## Computed change in volume per atom, distance to the site's neighbours and density of states near the Fermi level of point defects in crystals that contain tin

Using VASP 6.6.1 with PBEsol, I obtained change in volume per atom, distance to the site's neighbours and density of states near the Fermi level for 10 point defects in crystals that contain tin. These are listed in the table.

\begin{tabular}{lrrrrr}
\hline
crystal & crystal structure & defect & change in volume (\%) & mean distance to neighbours (Å) & DOS within 0.4 eV of the Fermi level (states/eV per atom) \\
\hline
Si5GeSnC5 & P3m1 & Ga-doped, cell of 36 atoms & 1.238 & 2.0723 & 0.11 \\
SnGeSiC & P3m1 & As-doped, cell of 36 atoms & -0.640 & 2.1651 & 0.14 \\
SiGeSn2 & P3m1 & 12.5\% Ga & 0.284 & 2.5423 & 0.16 \\
Si3Ge4Sn3C2 & Pmm2 & 25\% As & 0.881 & 2.5341 & 0.28 \\
Sn5C3 & P-43m & 16.7\% Si & 6.459 & 2.5772 & 0.28 \\
Hf2SnC & P6\_3/mmc & Al-doped, cell of 32 atoms & -0.627 & 3.1551 & 0.34 \\
Lu6ZnSnC2 & P4/mmm & Si-doped, cell of 30 atoms & 4.707 & 2.5638 & 0.42 \\
Nb2SnC & P6\_3/mmc & In-doped, cell of 32 atoms & -0.132 & 3.0993 & 0.49 \\
AuSn & NiAs type & 12.5\% Ti & -2.053 & 2.7324 & 0.54 \\
LaSn3 & Cu3Au type & Ce-doped, cell of 32 atoms & -0.784 & 3.3080 & 0.71 \\
\hline
\end{tabular}

The largest value of density of states near the Fermi level in this set, 0.71 states/eV per atom, is that of Ce-doped LaSn3. The smallest, 0.11 states/eV per atom, is that of Ga-doped Si5GeSnC5. The distance to the site's neighbours and the density of states near the Fermi level tend to rise together: a larger distance to the site's neighbours usually comes with a higher density of states near the Fermi level. This does not hold for Al-doped Hf2SnC and AuSn with 12.5% Ti. Although Al-doped Hf2SnC has the larger distance to the site's neighbours (3.1551 Å against 2.7324 Å), its density of states near the Fermi level of 0.34 states/eV per atom is lower than that of AuSn with 12.5% Ti, 0.54 states/eV per atom. The distance to the site's neighbours hardly separates SiGeSn2 with 12.5% Ga from Si-doped Lu6ZnSnC2 (2.5423 Å against 2.5638 Å). The density of states near the Fermi level, however, does: 0.16 states/eV per atom for SiGeSn2 with 12.5% Ga, 0.42 states/eV per atom for Si-doped Lu6ZnSnC2. Averaged over the 4 crystals that contain germanium, the density of states near the Fermi level is 0.17 states/eV per atom, against 0.46 states/eV per atom for the remaining ones.